**Tabulated Young's modulus, volume per atom and Poisson's ratio for crystals of three elements**

Each of the 6 crystals of three elements in the table has been treated with PBE+D3(BJ) in VASP 6.6.1, and the Young's modulus, volume per atom and Poisson's ratio given there are the results of these calculations.

```
crystal	structure	Young's modulus (GPa)	volume per atom (Å³)	Poisson's ratio
TiPI	P3m1	67.59	22.860	0.1930
Tl2BiSb	P4/mmm	47.24	29.539	0.3194
SnTeSe	P3m1	22.03	27.084	0.4348
Al3SbAs2	I-4m2	90.71	24.787	0.2700
CdHgI4	C2/m	18.97	35.915	0.3211
GaAuBr4	C2/m	18.82	28.688	0.2725
```

The volume per atom ranges from 22.860 Å³ for TiPI to 35.915 Å³ for CdHgI4. Broadly speaking, volume per atom and Poisson's ratio move together: the crystals whose volume per atom is larger mostly show a higher Poisson's ratio. The tendency is not without exceptions. Thus Tl2BiSb has a larger volume per atom than SnTeSe (29.539 Å³ against 27.084 Å³), yet its Poisson's ratio is lower: 0.3194 compared with 0.4348.